**Calculated change in volume per atom and substitution energy of silver-doped crystals that contain gold**

Each row of the table is one of 10 silver-doped crystals that contain gold. The columns give change in volume per atom and substitution energy, calculated with PBEsol and the unnamed program.

| crystal | crystal structure | defect | change in volume (%) | substitution energy (eV) |
|---|---|---|---|---|
| Au2PdSn3 | R-3c | Ag-doped, cell of 24 atoms | 1.37 | 1.03 |
| TiAu2 | I4/mmm | Ag-doped, cell of 27 atoms | 0.01 | 0.63 |
| LaAu | Cmcm | Ag-doped, −0.5% biaxial strain in the (001) plane, cell of 24 atoms | 0.22 | 1.11 |
| LaYCuAuO4 | P-6m2 | Ag-doped, cell of 48 atoms | 0.59 | 0.57 |
| Nb3Au2 | I4/mmm | Ag-doped, cell of 25 atoms | -0.06 | 0.63 |
| ThAl2Au2 | P4/nmm | Ag-doped, cell of 30 atoms | 0.15 | 1.18 |
| In2CuAu3 | P4mm | Ag-doped, cell of 24 atoms | 0.03 | 0.33 |
| Ta3Au | Pm-3n | Ag-doped, cell of 32 atoms | 0.01 | 1.15 |
| In3Au4Sn3 | P3m1 | Ag-doped, cell of 30 atoms | 0.02 | 0.55 |
| Ba3Zn2Au2P4 | P-3m1 | Ag-doped, cell of 44 atoms | 0.20 | 0.28 |

Look at the column for the change in volume per atom. Its largest entry, 1.37 %, is that of Ag-doped Au2PdSn3. Its smallest entry, -0.06 %, is that of Ag-doped Nb3Au2. Now we compare the substitution energy with the change in volume per atom. In this table, no clear relation between them can be seen. Every defect in this exercise is neutral. The defect energies are taken relative to the pure elements.